### Computed band gap, formation energy and density of crystals of space group Cmmm that contain fluorine

Below are 14 crystals of space group Cmmm that contain fluorine with their band gap, formation energy and density. All values are calculated: PBE, run in VASP 6.6.1.

```json
[
  {"crystal": "Sb3O7F", "band gap (eV)": 0.0, "formation energy (eV/atom)": -1.32, "density (g/cm³)": 6.018},
  {"crystal": "MgHgF4", "band gap (eV)": 2.1, "formation energy (eV/atom)": -2.42, "density (g/cm³)": 5.790},
  {"crystal": "Nb3O7F", "band gap (eV)": 1.6, "formation energy (eV/atom)": -2.74, "density (g/cm³)": 5.026},
  {"crystal": "FeCoF4", "band gap (eV)": 0.0, "formation energy (eV/atom)": -1.84, "density (g/cm³)": 4.327},
  {"crystal": "MgCdF4", "band gap (eV)": 4.1, "formation energy (eV/atom)": -2.83, "density (g/cm³)": 4.308},
  {"crystal": "Cs3RbF4", "band gap (eV)": 5.2, "formation energy (eV/atom)": -2.65, "density (g/cm³)": 4.245},
  {"crystal": "MnZnF4", "band gap (eV)": 1.2, "formation energy (eV/atom)": -2.33, "density (g/cm³)": 4.211},
  {"crystal": "Na2CeTe2F", "band gap (eV)": 0.0, "formation energy (eV/atom)": -1.62, "density (g/cm³)": 3.990},
  {"crystal": "MgZnF4", "band gap (eV)": 4.8, "formation energy (eV/atom)": -2.92, "density (g/cm³)": 3.895},
  {"crystal": "Na2ScTe2F", "band gap (eV)": 0.3, "formation energy (eV/atom)": -1.53, "density (g/cm³)": 3.884},
  {"crystal": "Ca3CdF8", "band gap (eV)": 5.0, "formation energy (eV/atom)": -3.49, "density (g/cm³)": 3.816},
  {"crystal": "Cs4HI2F", "band gap (eV)": 2.9, "formation energy (eV/atom)": -1.46, "density (g/cm³)": 3.810},
  {"crystal": "RbNa3F4", "band gap (eV)": 5.4, "formation energy (eV/atom)": -2.63, "density (g/cm³)": 3.043},
  {"crystal": "RbK3F4", "band gap (eV)": 5.8, "formation energy (eV/atom)": -2.70, "density (g/cm³)": 2.773}
]
```

- The formation energy ranges from -3.49 eV/atom for Ca3CdF8 to -1.32 eV/atom for Sb3O7F.
- A larger band gap tends to go with a lower formation energy, though not in every case.
- Compare RbNa3F4 and MgCdF4. The band gap of RbNa3F4 is larger (5.4 eV against 4.1 eV), but its formation energy, -2.63 eV/atom, is higher than that of MgCdF4, -2.83 eV/atom.
- MgZnF4 -2.92 eV/atom, MgCdF4 -2.83 eV/atom, MgHgF4 -2.42 eV/atom: one element moves down the periodic table, and the formation energy goes up at each step.

PBE usually gives volumes slightly larger than measured, and so densities slightly too low.